# Results for films that contain oxygen: mean nearest-neighbour distance and surface energy

For 15 films that contain oxygen, the mean nearest-neighbour distance and surface energy were calculated with MACE-MPA-0 using MACE 0.3.16. The results are given in the table below.

```
crystal	crystal structure	film	mean nearest-neighbour distance (Å)	surface energy (J/m²)
PdAs2O6(11-20)	P-31m	4.9 Å	1.82	0.436
Mg2ZnCdO4(110)	P4mm	6.6 Å	2.09	0.592
ZnBeO2(11-20)	P3m1	7.4 Å	1.69	0.603
Sr2AgO4(001)	I4/mmm	18.7 Å	2.19	0.618
LaScO3(10-10)	P6_3/mmc	9.7 Å	2.13	0.672
HfGeO4(001)	I4_1/a	10.5 Å	1.85	0.889
ZrHf3O8(010)	Cmmm	10.4 Å	2.04	0.958
BaSrZr2O6(100)	I-42m	11.6 Å	2.17	0.992
LaSbO4(010)	Pbcn	12.9 Å	2.04	1.087
Y2SO2(11-20)	P-3m1	7.5 Å	2.30	1.101
MoO2(100)	P4_2/mnm	4.7 Å	1.97	1.176
TiSiN2O(010)	Cc	5.8 Å	1.69	1.290
Ti3O2(10-11)	R-3c	8.4 Å	2.02	1.711
RuO2(001)	rutile	4.6 Å	1.87	1.741
IrO2(100)	rutile	17.9 Å	1.98	1.757
```

The mean nearest-neighbour distance and the surface energy did not show any consistent trend with respect to each other in this set. For MoO2(100) and IrO2(100), the mean nearest-neighbour distance was almost equal, 1.97 Å versus 1.98 Å, while the surface energy was 1.176 J/m² for MoO2(100) and 1.757 J/m² for IrO2(100).